The following table covers 9 crystals of three elements and gives their minimum direct gaps as calculated with HSE06@PBE in GPAW. The crystal structures come from an earlier relaxation with PBEsol. The calculations do not produce the mean atomic mass. The formula determines it.

```
crystal	structure	mean atomic mass (u)	minimum direct gap (eV)
KMgAs	P6_3mc	46.11	0.99
Al3Ga4As7	C2	63.16	1.81
Al5InAs6	Pmm2	58.27	1.94
Sr2HN	R-3m	47.56	2.96
Y2TeO2	I4/mmm	67.48	3.13
Ca4PdO6	R-3c	32.98	3.64
Na2CdCl4	Pbam	42.88	5.12
TaAlO4	I4_1/amd	45.32	5.99
SrCa3F8	Pm-3m	29.99	9.32
```

In general, where the minimum direct gap is larger, the mean atomic mass is lower. Compare Y2TeO2 and KMgAs. The minimum direct gap of Y2TeO2 is larger, 3.13 eV against 0.99 eV, yet its mean atomic mass of 67.48 u is higher than the 46.11 u of KMgAs. TaAlO4 also breaks the pattern. It has the larger minimum direct gap (5.99 eV against 3.64 eV for Ca4PdO6), yet its mean atomic mass is higher (45.32 u against 32.98 u).